In this example, 10 crystals of space group R-3m are compared. Their net spin moment per atom, volume per atom, formation energy and band gap on the k-point mesh were calculated with PBE+U, using VASP 6.6.1. A gap below 0.1 eV counts as zero.

| crystal | net moment per atom (μB) | volume per atom (Å³) | formation energy (eV/atom) | gap on the k-point mesh (eV) |
|---|---|---|---|---|
| RbCo2O3 | 0.3 | 15.51 | -1.33 | 0.2 |
| Li3MgNi4O8 | 0.3 | 8.92 | -1.67 | 0.0 |
| EuCo12B6 | 0.0 | 10.07 | -0.29 | 0.0 |
| LaGd2Ni9 | 1.1 | 14.87 | -0.35 | 0.0 |
| Rb2MnW3O12 | 0.2 | 15.15 | -2.22 | 1.4 |
| Cs4SrFe3F12 | 0.2 | 19.22 | -3.01 | 3.4 |
| Cs4EuMg3F12 | 0.3 | 18.48 | -3.56 | 2.5 |
| Cs4Fe3CoF12 | 0.5 | 17.23 | -2.73 | 2.3 |
| Li4MnNi3O8 | 0.4 | 8.79 | -1.73 | 0.0 |
| Gd2Ga2Co15 | 0.4 | 13.09 | -0.11 | 0.0 |

The volume per atom ranges from 8.79 Å³ for Li4MnNi3O8 to 19.22 Å³ for Cs4SrFe3F12. As a rule, crystals with a larger band gap on the k-point mesh are seen to have a larger volume per atom as well, although there are exceptions. An exception to this tendency is formed by Rb2MnW3O12 and RbCo2O3. The band gap on the k-point mesh of Rb2MnW3O12 is larger (1.4 eV against 0.2 eV), yet its volume per atom (15.15 Å³) is smaller than that of RbCo2O3 (15.51 Å³). If only the 3 crystals that contain fluorine are considered, a mean volume per atom of 18.31 Å³ is obtained, compared with 12.34 Å³ for the remaining crystals.